Fermi velocity and formation energy of crystals of space group P3m1 that contain bromine from calculation

The following table gives calculated values of Fermi velocity and formation energy for 10 crystals of space group P3m1 that contain bromine. The calculations were carried out in VASP at the PBE+D3(BJ) level. Unlike the other columns, the mean atomic mass was not calculated but derived from the formula of each crystal.

```
crystal   mean atomic mass (u)  mean Fermi velocity (×10⁵ m/s)  formation energy (eV/atom)
Be2BiBr                   76.7                            3.06                      0.2588
InAuAsBr                 116.7                            3.43                     −0.0842
Zn2BiBr                  104.9                            4.23                     −0.0994
Zn2SbBr                   83.1                            3.58                     −0.2051
TaSbBr                   127.5                            5.06                     −0.2429
NbBiBr                   127.3                            3.88                     −0.3286
VAsBr                     68.6                            2.24                     −0.3510
VPBr                      53.9                            1.60                     −0.4113
NbAsBr                    82.6                            3.63                     −0.4451
NbPBr                     67.9                            2.96                     −0.5159
```

On the whole, the mean atomic mass is higher where the Fermi velocity is higher, even if not every pair of crystals follows this pattern. Not all crystals follow the trend, as NbAsBr and InAuAsBr show. The Fermi velocity is higher for NbAsBr (3.63 ×10⁵ m/s versus 3.43 ×10⁵ m/s), but the mean atomic mass of NbAsBr, 82.6 u, is lower than that of InAuAsBr, 116.7 u.